PET-OMat-S calculations in UPET 0.3.1 gave the mean nearest-neighbour distance and isotopically pure lattice thermal conductivity at 300 K listed here for 6 crystals of space group P2_1/c.

```
crystal,mean nearest-neighbour distance (Å),"lattice thermal conductivity at 300 K, single isotopes (W/(m K))"
RhAs2,2.4640,23.66
IrAs2,2.4698,26.94
ZrSnO4,2.0949,13.84
HfSnO4,2.0876,15.72
CoAs2,2.3420,19.22
SnSiO4,1.8319,7.90
```

Of all entries, IrAs2 has the largest mean nearest-neighbour distance, at 2.4698 Å, while SnSiO4 has the smallest, at 1.8319 Å. The isotopically pure lattice thermal conductivity at 300 K mostly rises with the mean nearest-neighbour distance: a larger mean nearest-neighbour distance tends to come with a higher isotopically pure lattice thermal conductivity at 300 K. ZrSnO4 goes against this: its mean nearest-neighbour distance is larger than that of HfSnO4 (2.0949 Å against 2.0876 Å), yet its isotopically pure lattice thermal conductivity at 300 K is lower (13.84 W/(m K) against 15.72 W/(m K)). Down one group (CoAs2 2.3420 Å, RhAs2 2.4640 Å, IrAs2 2.4698 Å), the mean nearest-neighbour distance increases at every step.